Crystals that contain titanium and their Fermi velocity, mean nearest-neighbour distance and density

The table lists the Fermi velocity, mean nearest-neighbour distance and density of 14 crystals that contain titanium. All values were calculated with SCAN in VASP.

\begin{tabular}{lrrrr}
\hline
crystal & structure & mean Fermi velocity (×10⁵ m/s) & mean nearest-neighbour distance (Å) & density (g/cm³) \\
\hline
TiN & P6\_3/mmc & 4.898 & 2.0194 & 4.6 \\
TiTaN2 & Imm2 & 2.540 & 2.1785 & 10.5 \\
Ti2AlC & R3m & 4.369 & 2.2947 & 4.0 \\
TiMoSi2 & Pmmm & 5.625 & 2.5512 & 5.8 \\
TiTaSi2 & Pmmm & 5.828 & 2.5793 & 7.9 \\
TiMoSi2 & Pmm2 & 5.721 & 2.6014 & 5.8 \\
TiRu2W & P4/mmm & 4.954 & 2.6289 & 12.5 \\
TiAlPt2 & P4/mmm & 3.891 & 2.6413 & 13.5 \\
TiRu & CsCl type & 6.665 & 2.6527 & 8.6 \\
TiNbSi2 & P-6m2 & 6.485 & 2.6709 & 5.3 \\
TiW & Cmmm & 4.298 & 2.7153 & 12.3 \\
TiGa & P4/mmm & 4.907 & 2.7856 & 6.4 \\
TiNb & CsCl type & 3.902 & 2.8218 & 6.8 \\
TiAl & R-3m & 2.827 & 2.8445 & 3.7 \\
\hline
\end{tabular}

Of all crystals here, TiAl has the largest mean nearest-neighbour distance, with 2.8445 Å. At the other end is TiN, with 2.0194 Å. We find no clear link between the Fermi velocity and the mean nearest-neighbour distance here.